For 20 sheets that contain selenium I ran rev-vdW-DF2 calculations in CP2K 2026.2 to get the electron affinity and minimum direct gap. The values are in the table. The structures are not relaxed at this level. I took them from a PBE+D3(BJ) relaxation done beforehand.

\begin{tabular}{lrrr}
\hline
crystal & form & electron affinity (eV) & minimum direct gap (eV) \\
\hline
ZrHfSe4 & 2 layers & 5.341 & 0.331 \\
ZrHf2Se2S4 & single layer & 5.288 & 0.928 \\
Hf3Se2S4 & 2 layers & 5.279 & 0.978 \\
ZrHf2Se6 & single layer & 5.257 & 0.575 \\
ZrSe3 & single layer & 5.200 & 0.514 \\
Hf3Se5S & single layer & 5.116 & 0.871 \\
PtSeS & 3 layers & 4.852 & 0.605 \\
Pt3SnSe6S2 & 2 layers & 4.807 & 0.908 \\
PtSnSe4 & single layer & 4.794 & 1.282 \\
SrSbSe3 & 2 layers & 4.767 & 1.601 \\
PtSe2 & 2 layers & 4.708 & 0.794 \\
As2Se3 & 4 layers & 4.574 & 0.718 \\
In3Se2S & single layer & 4.555 & 1.702 \\
BiSbTe2Se & single layer & 4.407 & 1.117 \\
GaSe & 2 layers & 4.236 & 1.427 \\
W2Se3S & 2 layers & 4.083 & 1.375 \\
ReSeS & 2 layers & 4.058 & 1.310 \\
WSe2 & 4 layers & 3.956 & 1.605 \\
MoSe2 & single layer & 3.871 & 1.568 \\
WMoSe4 & single layer & 3.688 & 1.553 \\
\hline
\end{tabular}

I get the smallest electron affinity for WMoSe4 (3.688 eV) and the largest electron affinity for ZrHfSe4 (5.341 eV). I see a tendency for the electron affinity to be smaller where the minimum direct gap is larger. I note ZrHf2Se2S4 as an exception. Against PtSeS, it has the larger minimum direct gap (0.928 eV against 0.605 eV), while its electron affinity is larger (5.288 eV against 4.852 eV). I split the table: the 3 crystals that contain tungsten average 3.909 eV in electron affinity, the remaining ones 4.771 eV.